Table contents: mean nearest-neighbour distance and density of 13 crystals of three elements, from PET-OMat-S calculations performed with UPET. The mean atomic masses listed are formula-based values, not calculation results.

| crystal | mean atomic mass (u) | mean nearest-neighbour distance (Å) | density (g/cm³) |
|---|---|---|---|
| ZrMo3N4 (P-3m1) | 54.4 | 2.19 | 8.525 |
| MgSiSb2 (P3m1) | 74.0 | 2.65 | 3.883 |
| HfRuN2 (P-6m2) | 76.9 | 2.24 | 11.417 |
| Hf2In2O7 (C2/m) | 63.5 | 2.00 | 6.791 |
| CsMnAs (P4/nmm) | 87.6 | 2.82 | 4.098 |
| NaYbSe2 (R-3m) | 88.5 | 2.89 | 5.825 |
| TlSbS2 (R-3m) | 97.6 | 2.89 | 6.151 |
| TiNiGe (Pnma) | 59.7 | 2.45 | 7.086 |
| Cu2ICl (P-4m2) | 72.4 | 2.45 | 5.070 |
| Y3CrO6 (P-62m) | 41.5 | 2.07 | 4.002 |
| Mg3Zn2S5 (Immm) | 36.4 | 2.57 | 3.472 |
| Fe5B2P (I4/mcm) | 41.5 | 2.09 | 7.261 |
| Mg3Sc2N4 (C2/c) | 24.3 | 2.11 | 3.168 |

In most cases the mean nearest-neighbour distance is larger where the mean atomic mass is higher. Compared with Mg3Zn2S5, Hf2In2O7 has a higher mean atomic mass (63.5 u against 36.4 u), while its mean nearest-neighbour distance is smaller (2.00 Å against 2.57 Å).